### Net spin moment per atom and mean nearest-neighbour distance across films with (0001) faces

Ran 12 films with (0001) faces in GPAW with PBEsol. The table lists the resulting net spin moment per atom and mean nearest-neighbour distance.

```
crystal	crystal structure	film	net moment per atom (μB)	mean nearest-neighbour distance (Å)
CoNi(0001)	–	8 Å, Ni at the surface	1.2	2.423
Co3Ni2(0001)	–	10 Å, Ni at the surface	1.3	2.428
FeRh(0001)	–	9 Å, Fe at the surface	1.4	2.545
CoNi2(0001)	P-3m1	12.0 Å	1.0	2.433
VGe2(0001)	P6_222	10.9 Å	0.2	2.532
Cr2CN(0001)	P-3m1	8.1 Å	0.0	1.886
FeRu(0001)	–	8 Å, Fe at the surface	1.1	2.537
TaAl2Cu2(0001)	–	10 Å, Ta at the surface	0.2	2.480
VSi2(0001)	–	8 Å, V at the surface	0.2	2.472
CrW2Sn6(0001)	–	7 Å, W at the surface	0.5	2.805
CrSn2(0001)	P6_222	9.9 Å	1.0	2.782
CrMo2Sn6(0001)	–	7 Å, Mo at the surface	0.5	2.804
```

No clear link between net spin moment per atom and mean nearest-neighbour distance in this table. The 3 crystals that contain nickel average 1.2 μB in net spin moment per atom. The others average 0.6 μB. For net spin moment per atom, FeRh(0001) is at the top with 1.4 μB and Cr2CN(0001) at the bottom with 0.0 μB.